Volume per atom, formation energy and density of crystals that contain selenium: calculated values

Calculations were carried out with VASP 6.6.1 at the PBEsol level for 13 crystals that contain selenium. The volume per atom, formation energy and density obtained are listed below. It should be kept in mind that the synthesis of all these crystals is not demonstrated by such calculations, and some are known only on paper.

| crystal | structure | volume per atom (Å³) | formation energy (eV/atom) | density (g/cm³) |
|---|---|---|---|---|
| Hg2SeS | P4/mmm | 21.704 | -0.07 | 9.8 |
| Hg8Te7Se | Pmm2 | 33.880 | -0.15 | 7.9 |
| Mn2TeSe | P-6m2 | 19.636 | -0.20 | 6.7 |
| CdSn2Pb3Te4Se2 | Cmmm | 30.069 | -0.34 | 7.5 |
| Ga4Ag2As2Se3S | C2 | 23.249 | -0.37 | 5.4 |
| MgCu2Se2 | P-4m2 | 19.166 | -0.45 | 5.4 |
| MgPbSeS | P4/mmm | 23.546 | -0.82 | 6.0 |
| Mg3Cd3Se2S4 | P3m1 | 24.854 | -0.96 | 3.9 |
| Zr4CuAuSe8 | F-43m | 23.296 | -1.06 | 6.4 |
| Cs2SeBr6 | Fm-3m | 33.807 | -1.14 | 4.5 |
| Mg6TeSe2S3 | Cm | 25.287 | -1.23 | 2.9 |
| La4Cu2AgAuSe8 | P2 | 23.416 | -1.30 | 7.2 |
| Sr2SeSO6 | Pm | 14.509 | -2.15 | 4.4 |

A higher density is, in most cases, accompanied by a higher formation energy. La4Cu2AgAuSe8 goes against this: its density is higher than that of Ga4Ag2As2Se3S (7.2 g/cm³ against 5.4 g/cm³), yet its formation energy is lower (-1.30 eV/atom against -0.37 eV/atom). A mean density of 4.5 g/cm³ is obtained for the 4 crystals that contain magnesium, compared with 6.6 g/cm³ for the rest.